**Volume per atom and band gap of crystals that contain gallium**

Calculations with revPBE, carried out in the unnamed code, yielded the volume per atom and band gap of the 6 crystals that contain gallium shown in the table.

| crystal | structure | volume per atom (Å³) | band gap (eV) |
|---|---|---|---|
| TiGaO3 | cubic perovskite | 11.823 | 0.000 |
| GaAlP2 | P3m1 | 21.241 | 1.532 |
| Li3AlGa2O6 | C2/m | 9.103 | 4.138 |
| LiGaO2 | R-3m | 9.405 | 3.658 |
| GaAlN2 | P3m1 | 11.377 | 2.606 |
| Li3Al2GaO6 | C2/m | 8.793 | 4.828 |

The largest volume per atom in the table is found for GaAlP2 (21.241 Å³), the smallest for Li3Al2GaO6 (8.793 Å³). Crystals with a larger volume per atom tend to have a smaller band gap. The tendency is not followed by GaAlP2 and TiGaO3. Although the volume per atom of GaAlP2 is larger (21.241 Å³ against 11.823 Å³), its band gap is larger than that of TiGaO3 (1.532 eV against 0.000 eV).